Density and volume per atom of crystals that contain tungsten

Listed here are 13 crystals that contain tungsten with their density and volume per atom, as calculated with revTPSS in VASP. The mean atomic mass in the table is not a result of the calculations. It follows directly from the formula. Calculations of this kind do not show whether all of these crystals can be made, and some of them exist only on paper.

```
crystal   structure  mean atomic mass (u)  density (g/cm³)  volume per atom (Å³)
TaWN2        P4/mmm                    98             15.6                  10.4
WMoO6          P4mm                    47              5.4                  14.4
TiTaAl9W       Fmm2                    55              6.0                  15.2
WMo6C7        P-6m2                    60              9.7                  10.3
TiIr2WO8         Pm                    62              9.4                  11.0
Al12W          Im-3                    39              4.0                  16.4
Al3Ru2W3       Pmm2                   104             12.0                  14.4
HfWC2          Pmm2                    97             14.0                  11.5
WSe3         P4/ncc                   105              5.8                  30.1
Al5W3        P4/mmm                    86              9.5                  15.0
WSi2         I4/mmm                    80             10.0                  13.3
VWC2           Pmm2                    65             11.0                   9.8
ZrWMoO8          Cm                    45              4.3                  17.4
```

I find the largest volume per atom for WSe3 and the smallest for VWC2, at 30.1 Å³ and 9.8 Å³ respectively. I see a general tendency for the density to be lower in crystals whose volume per atom is larger.

The density of Al3Ru2W3 is higher than that of TiIr2WO8 (12.0 g/cm³ against 9.4 g/cm³), even though Al3Ru2W3 has the larger volume per atom (14.4 Å³ against 11.0 Å³). The greater density of Al3Ru2W3 comes from its heavier atoms. Their mean mass is 104 u, compared with 62 u for TiIr2WO8, and this outweighs the larger volume per atom. Among the crystals that contain carbon, 3 in all, the volume per atom averages 10.5 Å³. The remaining crystals average 15.8 Å³. A near match in volume per atom (10.4 Å³ for TaWN2, 10.3 Å³ for WMo6C7) does not bring a match in density, which is 15.6 g/cm³ and 9.7 g/cm³ respectively.